Computed values for point defects in crystals that contain tellurium: gap between filled and empty levels and maximum atomic spin moment

The table lists the gap between filled and empty levels and maximum atomic spin moment of 9 point defects in crystals that contain tellurium. The values were calculated with HSE06+D3(BJ) in VASP 6.6.1. The crystal structures had been relaxed with PBEsol before these calculations.

```
crystal,crystal structure,defect,gap between filled and empty levels (eV),max. spin moment of an atom (μB)
ZnCdTe2,P-4m2,"Cd vacancy, cell of 31 atoms",0.000,0.181
Ga2In2TeSe3,–,"16.7% As, sheet",0.000,0.217
InTe,–,"In vacancy, sheet, cell of 35 atoms",0.113,0.079
MgCdTe2,P3m1,"Sb-doped, +1.6% biaxial strain in the (0001) plane, cell of 36 atoms",0.204,0.208
LaMg2Te3F,P-6m2,"F vacancy, +1.6% biaxial strain in the (0001) plane, cell of 27 atoms",0.429,0.110
Mg4TeSe3,P-43m,"Sb-doped, cell of 32 atoms",0.633,0.305
MgZnTe2,P-4m2,6.25% Sb,0.660,0.276
K4SnTe4,P-43m,"Sn vacancy, cell of 35 atoms",0.714,0.439
Ba2GeTe2Se2,P2_1/m,"Bi-doped, cell of 28 atoms",0.786,0.462
```

- Of the crystals in the table, Bi-doped Ba2GeTe2Se2 has the largest maximum atomic spin moment, at 0.462 μB. The In vacancy in InTe has the smallest, at 0.079 μB.
- The table shows a tendency. The larger the gap between filled and empty levels, the larger the maximum atomic spin moment, in most cases.
- Compare the F vacancy in LaMg2Te3F and Ga2In2TeSe3 with 16.7% As. The gap between filled and empty levels is 0.429 eV for the F vacancy in LaMg2Te3F and 0.000 eV for Ga2In2TeSe3 with 16.7% As. The maximum atomic spin moment is 0.110 μB for the F vacancy in LaMg2Te3F and 0.217 μB for Ga2In2TeSe3 with 16.7% As. So the F vacancy in LaMg2Te3F has the larger gap between filled and empty levels but the smaller maximum atomic spin moment.